Here you will find 17 crystals with the zinc-blende structure together with their band gap, Poisson's ratio, Young's modulus and Debye temperature. Every value comes from an LDA calculation run in CP2K 2026.2.

| crystal | band gap (eV) | Poisson's ratio | Young's modulus (GPa) | elastic Debye temperature (K) |
|---|---|---|---|---|
| InSb | 0.000 | 0.2931 | 58 | 201.35 |
| GaBi | 0.000 | 0.2738 | 63 | 191.24 |
| ZnSe | 1.213 | 0.3091 | 82 | 284.24 |
| HgSe | 0.000 | 0.3797 | 41 | 148.62 |
| ScN | 2.297 | 0.3686 | 125 | 503.08 |
| BSb | 0.756 | 0.1678 | 218 | 485.86 |
| GeSn | 0.000 | 0.2284 | 91 | 275.97 |
| SiC | 1.356 | 0.1607 | 466 | 1181.12 |
| InN | 0.000 | 0.3299 | 147 | 378.31 |
| ZnS | 2.062 | 0.3124 | 98 | 368.63 |
| GaAs | 0.429 | 0.2414 | 114 | 342.43 |
| AlSb | 1.162 | 0.2604 | 81 | 295.26 |
| GaN | 1.816 | 0.2662 | 278 | 623.25 |
| InAs | 0.000 | 0.2988 | 72 | 242.18 |
| TiC | 0.288 | 0.4125 | 99 | 431.58 |
| HgTe | 0.000 | 0.3584 | 39 | 139.28 |
| GeC | 1.742 | 0.1672 | 394 | 762.00 |

As a rule of thumb for this set, the higher the Debye temperature, the larger the band gap, with some exceptions. One exception is InN. Its Debye temperature is higher than that of ZnSe (378.31 K against 284.24 K), yet its band gap is smaller (0.000 eV against 1.213 eV). Averaged over the 3 crystals that contain indium, the band gap is 0.000 eV. For the remaining crystals it is 0.937 eV.